The following table gives the mean nearest-neighbour distance, minimum optical phonon frequency and minimum direct gap of 6 crystals with the half-Heusler structure, as calculated in VASP with rSCAN. The mean atomic mass is taken from the formula of each crystal and was not calculated.

| crystal | mean nearest-neighbour distance (Å) | min. optical phonon at Γ (cm⁻¹) | mean atomic mass (u) | minimum direct gap (eV) |
|---|---|---|---|---|
| ZrNF | 2.2402 | 258.95 | 41.41 | 4.2 |
| HfNF | 2.2136 | 256.59 | 70.50 | 4.7 |
| HfNiSi | 2.4850 | 247.09 | 88.42 | 1.4 |
| TiNF | 2.1176 | 200.80 | 26.96 | 2.6 |
| HfPtSi | 2.6250 | 182.86 | 133.89 | 2.5 |
| HfPtGe | 2.6537 | 171.86 | 148.73 | 1.6 |

In most cases, a higher mean atomic mass goes together with a lower minimum optical phonon frequency. Compare HfNF and TiNF: the mean atomic mass is higher for HfNF (70.50 u as opposed to 26.96 u), yet the minimum optical phonon frequency of HfNF is higher, at 256.59 cm⁻¹ against 200.80 cm⁻¹.